We computed volume per atom and formation energy with PET-OMAD-S in UPET for 12 crystals that contain lead, and the table gives the results. The mean atomic mass in the table is not a calculated result: it follows directly from the chemical formula.

\begin{tabular}{lrrr}
\hline
crystal & volume per atom (Å³) & formation energy (eV/atom) & mean atomic mass (u) \\
\hline
HgPtPb (Imma) & 21.673 & -0.073 & 201 \\
Pb2TeS (R-3m) & 29.428 & -0.445 & 144 \\
Hg2PbP2 (Cmcm) & 23.293 & 0.081 & 134 \\
SnPb4S5 (Immm) & 25.302 & -0.532 & 111 \\
CsRb3Pb4Br12 (Im-3m) & 40.346 & -1.342 & 109 \\
CsPbICl2 (P4/mmm) & 39.723 & -1.389 & 108 \\
Cs2Pb2Br3Cl3 (P4mm) & 38.365 & -1.460 & 103 \\
La3PbS4 (Pm-3m) & 24.851 & -1.699 & 94 \\
Zn2PbSe2S (P-3m1) & 20.397 & -0.448 & 88 \\
BePbSeS (P3m1) & 23.856 & -0.490 & 82 \\
K2PbPBr (Cmmm) & 34.255 & -0.564 & 79 \\
V6GePb (P-6m2) & 14.350 & 0.015 & 73 \\
\hline
\end{tabular}

For most of these crystals, a larger volume per atom goes along with a lower formation energy. The tendency does not hold for CsRb3Pb4Br12 and La3PbS4. The volume per atom is 40.346 Å³ for CsRb3Pb4Br12 and 24.851 Å³ for La3PbS4, while the formation energy is −1.342 eV/atom and −1.699 eV/atom respectively, so the formation energy of CsRb3Pb4Br12 is higher. A further counterexample: Pb2TeS has a larger volume per atom than BePbSeS, 29.428 Å³ compared with 23.856 Å³, and still its formation energy (−0.445 eV/atom) is higher than that of BePbSeS (−0.490 eV/atom). The formation energy runs from −1.699 eV/atom for La3PbS4 up to 0.081 eV/atom for Hg2PbP2.

Calculations of this kind don't tell us whether all of these crystals can be made. Some of them exist only on paper.